## Computed net spin moment per atom and lattice parameter a for crystals of space group P4mm that contain platinum

The table below lists the net spin moment per atom and lattice parameter a of 9 crystals of space group P4mm that contain platinum, all calculated with PBEsol in VASP.

| crystal | net moment per atom (μB) | a (Å) |
|---|---|---|
| Fe5Co3NiPt | 1.946 | 2.687 |
| Fe5Co6NiPt2 | 1.795 | 2.804 |
| Fe3NiPt | 1.794 | 2.655 |
| MnCoPdPt | 1.596 | 2.721 |
| Fe2Ni3Pt3 | 1.145 | 3.745 |
| Co2Ni3Pt3 | 0.852 | 3.725 |
| MnNi9PdPt | 0.800 | 3.566 |
| Co3Cu3Pt2 | 0.714 | 3.645 |
| MnNi3PdPt3 | 0.682 | 3.785 |

There is a general tendency for the net spin moment per atom to be smaller in crystals whose lattice parameter a is larger. Exceptions exist. For Fe2Ni3Pt3, the lattice parameter a is 3.745 Å and the net spin moment per atom 1.145 μB, for MnNi9PdPt they are 3.566 Å and 0.800 μB, so the lattice parameter a of Fe2Ni3Pt3 is larger while its net spin moment per atom is larger. At the top end of the lattice parameter a range sits MnNi3PdPt3 with 3.785 Å, and at the bottom end sits Fe3NiPt with 2.655 Å.